Let's look at 12 crystals of space group I4/mmm. We use the unnamed code with PBEsol to calculate their elastic constant C44, c-axis product of resistivity and mean free path and electron–phonon coupling constant, and the table sums them up.

| crystal | C44 (GPa) | c-axis product of resistivity and mean free path (×10⁻¹⁶ Ω m²) | electron–phonon coupling λ |
|---|---|---|---|
| NiCu2Ag | 83.15 | 7.81 | 0.082 |
| Ta2AgRu | 114.97 | 8.38 | 0.817 |
| Nb2Mo3 | 73.10 | 8.89 | 0.261 |
| Al3Ag | 15.68 | 7.28 | 0.539 |
| Ta2CuRu | 111.36 | 8.01 | 0.815 |
| VSi2 | 210.53 | 13.32 | 0.235 |
| ZrTi2N3 | 141.73 | 15.46 | 0.808 |
| Nb2CuRu | 106.28 | 7.87 | 0.929 |
| Ti3C2N | 198.81 | 11.46 | 0.382 |
| TaAs2 | 77.01 | 7.70 | 0.762 |
| Ti3Ru2 | 91.27 | 69.98 | 0.170 |
| Ta3Nb2 | 51.46 | 4.68 | 1.051 |

VSi2 has the highest elastic constant C44 in the table, 210.53 GPa, and Al3Ag has the lowest, 15.68 GPa. Elastic constant C44 and c-axis product of resistivity and mean free path tend to move together here: a higher elastic constant C44 usually comes with a larger c-axis product of resistivity and mean free path. Compare Ta2AgRu with Ti3Ru2. With 114.97 GPa against 91.27 GPa, Ta2AgRu has the higher elastic constant C44, yet its c-axis product of resistivity and mean free path of 8.38 ×10⁻¹⁶ Ω m² comes out smaller than the 69.98 ×10⁻¹⁶ Ω m² we find for Ti3Ru2.